### Crystals of space group P3m1: bulk modulus, Young's modulus and elastic constant C13

Here we look at 14 crystals of space group P3m1. For each one, the table gives the bulk modulus, Young's modulus and elastic constant C13, calculated with SevenNet-l3i5 using SevenNet 0.13.0.

| crystal | bulk modulus (GPa) | Young's modulus (GPa) | C13 (GPa) |
|---|---|---|---|
| LiSbTeSe | 26.73 | 30.4 | 14 |
| Cd4TeSe3 | 40.20 | 33.5 | 28 |
| Cd2Hg2SeS3 | 49.18 | 39.3 | 35 |
| In2CO | 94.43 | 98.4 | 74 |
| TiNbC | 131.35 | 177.0 | 78 |
| Si2GeSnC2 | 111.45 | 90.0 | 78 |
| Al6CoNiRu | 101.99 | 53.5 | 91 |
| LuYO3 | 144.80 | 98.1 | 96 |
| NbSi7C8 | 202.49 | 261.5 | 99 |
| TaSi7Ge4C4 | 116.00 | 48.2 | 100 |
| Al5NiPt4 | 135.79 | 55.2 | 125 |
| CoPt2W2Si4 | 178.05 | 70.4 | 169 |
| TiNbN2 | 201.69 | 111.9 | 181 |
| TiNb2CN2 | 263.95 | 310.1 | 205 |

The elastic constant C13 spans a range from 14 GPa for LiSbTeSe up to 205 GPa for TiNb2CN2. These are the lowest and highest values in the table. The elastic constant C13 and the bulk modulus tend to go together here. In most cases, a crystal whose elastic constant C13 is higher also has a bulk modulus that is higher, although there can be exceptions. We can see an exception when we compare TaSi7Ge4C4 with LuYO3. TaSi7Ge4C4 has the higher elastic constant C13 (100 GPa against 96 GPa), and yet its bulk modulus of 116.00 GPa is lower than the 144.80 GPa of LuYO3. If we pick out the 3 crystals that contain selenium, their mean elastic constant C13 comes to 26 GPa. The others have a mean elastic constant C13 of 118 GPa.